For this exercise we take 13 crystals of space group Amm2 and tabulate their formation energy, minimum direct gap and mean nearest-neighbour distance, values that were calculated with PBE using VASP. The mean atomic mass is fixed by the formula, so it is not among the calculated results.

```
crystal     formation energy (eV/atom)  mean atomic mass (u)  minimum direct gap (eV)  mean nearest-neighbour distance (Å)
AlGa3P4                          −0.47                 45.01                    1.627                                2.382
Cd4SeS3                          −0.63                 78.10                    0.786                                2.582
AlGa3As2P2                       −0.42                 55.99                    1.025                                2.418
LaTaPb2O6                        −2.28                 83.03                    2.850                                2.091
SrHf2SnO6                        −2.95                 65.93                    3.419                                2.120
NaLaTi2O6                        −3.06                 35.36                    2.417                                2.055
KNa2S3                           −0.85                 30.21                    1.646                                2.564
Zr2Pb2Se5S                       −0.91                102.38                    0.260                                2.676
La3AlO6                          −3.26                 53.97                    3.093                                2.128
Hf3SnO8                          −3.00                 65.18                    2.896                                2.049
YTaPb2O6                         −2.34                 78.03                    3.155                                2.068
MgCd2HgTe4                       −0.48                120.01                    0.342                                2.847
KLiTa2O6                         −2.65                 50.39                    2.818                                2.020
```

There is a general tendency for the mean nearest-neighbour distance to be smaller in crystals whose minimum direct gap is larger, even if not every pair follows it. SrHf2SnO6 and KLiTa2O6 go against this tendency. SrHf2SnO6 has the larger minimum direct gap (3.419 eV against 2.818 eV), yet its mean nearest-neighbour distance is larger: 2.120 Å against 2.020 Å.

Once more the tendency fails for La3AlO6 and NaLaTi2O6. Of the two, La3AlO6 shows the larger minimum direct gap, 3.093 eV against 2.417 eV, but La3AlO6's mean nearest-neighbour distance of 2.128 Å is larger than the value of 2.055 Å obtained for NaLaTi2O6. The mean nearest-neighbour distance is largest for MgCd2HgTe4, at 2.847 Å, and smallest for KLiTa2O6, at 2.020 Å.